**Density, volume per atom and formation energy for a set of crystals that contain nickel**

Table contents: density, volume per atom and formation energy of 9 crystals that contain nickel, from MACE-MPA-0 calculations performed with MACE.

| crystal | density (g/cm³) | volume per atom (Å³) | formation energy (eV/atom) |
|---|---|---|---|
| MnFeNi (Fmm2) | 8.22 | 11.4 | 0.0235 |
| Al2Ni7Sn2 (P-6m2) | 7.78 | 13.6 | -0.2718 |
| CoNiCuSn (P2_1/m) | 9.34 | 13.3 | -0.0101 |
| CoNiPd2 (P4/mmm) | 10.25 | 13.4 | 0.0606 |
| Fe3Co2Ni (P4/mmm) | 8.13 | 11.7 | -0.0110 |
| Cr3Fe3Ni2N2 (P-4m2) | 7.36 | 10.6 | -0.1420 |
| Ti3Ni (P6_3/mmc) | 5.58 | 15.0 | -0.0821 |
| MnNi4Cu3 (I4/mmm) | 8.52 | 11.7 | -0.0151 |
| Al8CoNi4Ag (P2/m) | 5.31 | 13.8 | -0.4798 |

CoNiPd2 has the highest formation energy in the table (0.0606 eV/atom), and Al8CoNi4Ag has the lowest formation energy (-0.4798 eV/atom). The data show a general trend of formation energy rising with density. For Al2Ni7Sn2 and Ti3Ni the trend does not hold: Al2Ni7Sn2 has the higher density (7.78 g/cm³, 5.58 g/cm³ for Ti3Ni), and its formation energy of -0.2718 eV/atom is lower than the -0.0821 eV/atom of Ti3Ni.